Volume per atom and density of crystals of space group P2_1

For 14 crystals of space group P2_1, the table gives the volume per atom and density as calculated with r2SCAN in VASP. The mean atomic mass is not a calculated result. It follows from the formula.

```
crystal     volume per atom (Å³)  mean atomic mass (u)  density (g/cm³)
Pd2Sb2TeSe                  23.0                110.49            7.992
W2Mo2BP                     14.0                100.23           11.846
Sn2PN3                      13.5                 51.74            6.378
IrMoGe2                     15.2                108.36           11.841
HfNbO4                      11.1                 55.90            8.339
Si2PN3                      10.8                 21.53            3.302
Ge2PN3                      12.2                 36.38            4.944
YTaO4                       11.9                 55.64            7.770
CoNiSi2                     10.8                 43.45            6.706
Pt2PN3                      11.0                 77.19           11.654
InCo2Sb                     15.4                 88.61            9.569
SiCO4                       10.6                 17.35            2.718
HfTiO4                      10.5                 48.39            7.635
AlGaInN3                    12.3                 42.26            5.723
```

In the table, W2Mo2BP has the highest density, at 11.846 g/cm³, and SiCO4 has the lowest density, at 2.718 g/cm³. A higher density generally goes with a higher mean atomic mass. An exception: Pt2PN3, with a higher density than Pd2Sb2TeSe (11.654 g/cm³ against 7.992 g/cm³), has a mean atomic mass of 77.19 u, which is lower than the 110.49 u of Pd2Sb2TeSe. The lower density of Pd2Sb2TeSe comes from the room its atoms occupy (23.0 Å³ per atom, against 11.0 Å³ for Pt2PN3). Its mean atomic mass is higher, but density is mean atomic mass divided by volume per atom, and here the volume ratio is the greater. Along Si2PN3 3.302 g/cm³, Ge2PN3 4.944 g/cm³, Sn2PN3 6.378 g/cm³, the density grows at each step as one element is replaced by the next in its group.